The formation energy, lattice parameter b and effective hole mass shown here were obtained from r2SCAN calculations in the unnamed plane-wave code for 8 crystals of space group Pmn2_1 that contain sulfur. The mean atomic mass followed from the formula and was therefore not one of the calculated results.

<table>
<tr><th>crystal</th><th>formation energy (eV/atom)</th><th>b (Å)</th><th>mean atomic mass (u)</th><th>hole mass (mₑ)</th></tr>
<tr><td>FeTeS</td><td>-0.21</td><td>4.8432</td><td>71.83</td><td>0.762</td></tr>
<tr><td>Cu2BiSbS4</td><td>-0.36</td><td>6.1421</td><td>73.26</td><td>5.110</td></tr>
<tr><td>Zr2SO3</td><td>-3.02</td><td>6.2036</td><td>43.75</td><td>1.281</td></tr>
<tr><td>TiZnCu2S4</td><td>-0.92</td><td>6.4694</td><td>46.07</td><td>0.938</td></tr>
<tr><td>Li3PS4</td><td>-1.10</td><td>6.5804</td><td>22.50</td><td>1.424</td></tr>
<tr><td>Ag3PS4</td><td>-0.29</td><td>6.8908</td><td>60.35</td><td>0.868</td></tr>
<tr><td>ZnAg2SiS4</td><td>-0.62</td><td>7.0453</td><td>54.68</td><td>1.033</td></tr>
<tr><td>ZnAg2SnS4</td><td>-0.51</td><td>7.1679</td><td>66.01</td><td>0.435</td></tr>
</table>

When the crystals were compared, those with a higher mean atomic mass mostly also had a higher formation energy. Cu2BiSbS4 and FeTeS went against this. With 73.26 u, Cu2BiSbS4 had a higher mean atomic mass than FeTeS, which had 71.83 u. Even so, the formation energy of Cu2BiSbS4, -0.36 eV/atom, was lower than that of FeTeS, -0.21 eV/atom. FeTeS came out with the highest formation energy, -0.21 eV/atom, and Zr2SO3 with the lowest formation energy, -3.02 eV/atom.